## Crystals that contain oxygen, calculated band gaps

Calculated values (PBE, VASP) of the band gaps are listed for 9 crystals that contain oxygen. The crystal structures were relaxed beforehand with PBEsol. No calculation is needed for the mean atomic mass, which follows from the formula.

| crystal | structure | mean atomic mass (u) | band gap (eV) |
|---|---|---|---|
| Ti2SiSnO8 | Cmm2 | 31 | 1.68 |
| Sc2ZnO4 | spinel | 31 | 3.07 |
| Ca2TiSnO6 | P4/mmm | 34 | 1.82 |
| Zr3TiO8 | P2/m | 37 | 2.34 |
| NbCrTe2O10 | P4 | 40 | 0.00 |
| Zr3NbO8 | R-3m | 41 | 0.00 |
| MoO2 | rutile | 43 | 0.00 |
| TiWO5 | I4mm | 45 | 0.74 |
| Zr2Hf3NO4 | R3m | 80 | 0.00 |

The 4 crystals that contain titanium have a mean band gap of 1.65 eV, the others one of 0.61 eV. Crystals with a higher mean atomic mass mostly have a smaller band gap. Counterexample: TiWO5 and NbCrTe2O10. Mean atomic mass: 45 u and 40 u. Band gap: 0.74 eV and 0.00 eV. So TiWO5 has the higher mean atomic mass and yet the larger band gap.